## Degree of spin polarisation near the Fermi level, net spin moment per atom and formation energy of crystals of space group Amm2

For 6 crystals of space group Amm2, the degree of spin polarisation near the Fermi level, net spin moment per atom and formation energy were calculated with PBEsol using VASP, and the results are given below. The column for the mean atomic mass is derived from the chemical formula of each crystal. Whether each of these crystals can actually be made is not established by such calculations, and some are known only on paper.

| crystal | degree of spin polarisation (%) | mean atomic mass (u) | net moment per atom (μB) | formation energy (eV/atom) |
|---|---|---|---|---|
| KZr2TiO6 | 100.0 | 36.5 | 0.10 | −2.8203 |
| MnWB2 | 10.2 | 65.1 | 0.47 | −0.4667 |
| Co3PtRu2Si3 | 49.1 | 73.1 | 0.46 | −0.2974 |
| Co3Pt2Re3 | 11.7 | 140.7 | 0.55 | −0.0471 |
| Mn2Fe2Ni3Pt | 18.3 | 74.1 | 1.74 | −0.0193 |
| Fe3Mo3Sn2 | 0.6 | 86.6 | 0.87 | 0.1532 |

A tendency is seen for the formation energy to be higher where the net spin moment per atom is larger. An exception to this tendency is MnWB2: its net spin moment per atom is larger than that of Co3PtRu2Si3 (0.47 μB against 0.46 μB), yet its formation energy is lower (−0.4667 eV/atom against −0.2974 eV/atom). The average formation energy differs between the 3 crystals that contain platinum (−0.1213 eV/atom) and the rest of the table (−1.0446 eV/atom).